## Films with (11-20) faces that contain nitrogen compared by density of states near the Fermi level, surface energy and work function

Below are 13 films with (11-20) faces that contain nitrogen. For each, density of states near the Fermi level, surface energy and work function were computed with PBEsol in Quantum ESPRESSO 7.5.

\begin{tabular}{lrrrrr}
\hline
crystal & crystal structure & film & DOS within 0.2 eV of the Fermi level (states/eV per atom) & surface energy (J/m²) & work function (eV) \\
\hline
TaNb2N3(11-20) & P-6m2 & 4.4 Å & 0.9 & 3.33 & 4.0 \\
NbVN2(11-20) & P-6m2 & 4.3 Å & 0.9 & 3.20 & 3.8 \\
Ti2VCN2(11-20) & P3m1 & 7.4 Å & 0.5 & 3.09 & 3.5 \\
Mo2N(11-20) & R-3m & 4.3 Å & 0.9 & 3.04 & 4.1 \\
TiWN(11-20) & P3m1 & 7.5 Å & 0.7 & 3.03 & 3.7 \\
NbVCN(11-20) & P3m1 & 8.7 Å & 0.7 & 2.90 & 4.0 \\
TiNbCN(11-20) & P3m1 & 7.4 Å & 0.6 & 2.66 & 3.7 \\
ZrMoN2(11-20) & P-6m2 & 4.4 Å & 0.8 & 2.48 & 3.7 \\
VMoN2(11-20) & P-6m2 & 5.7 Å & 0.6 & 2.41 & 4.2 \\
MoN(11-20) & WC type & 5.7 Å & 0.5 & 2.23 & 4.4 \\
WN(11-20) & WC type & 11.4 Å & 0.5 & 2.06 & 4.5 \\
ZrWN2(11-20) & P-6m2 & 3.6 Å & 0.5 & 1.52 & 3.1 \\
Al2PN(11-20) & R-3m & 9.4 Å & 0.1 & 0.41 & 4.7 \\
\hline
\end{tabular}

Where the density of states near the Fermi level is higher, the surface energy is mostly higher too. Compare ZrMoN2(11-20) with Ti2VCN2(11-20). The density of states near the Fermi level is 0.8 states/eV per atom for ZrMoN2(11-20) and 0.5 states/eV per atom for Ti2VCN2(11-20). The surface energy is 2.48 J/m² and 3.09 J/m². So ZrMoN2(11-20) has the higher density of states near the Fermi level and yet the lower surface energy.

No crystal in the table exceeds TaNb2N3(11-20) in surface energy, at 3.33 J/m². None falls below Al2PN(11-20), at 0.41 J/m². The mean surface energy is 3.02 J/m² for the 4 crystals that contain niobium, and 2.25 J/m² for the rest.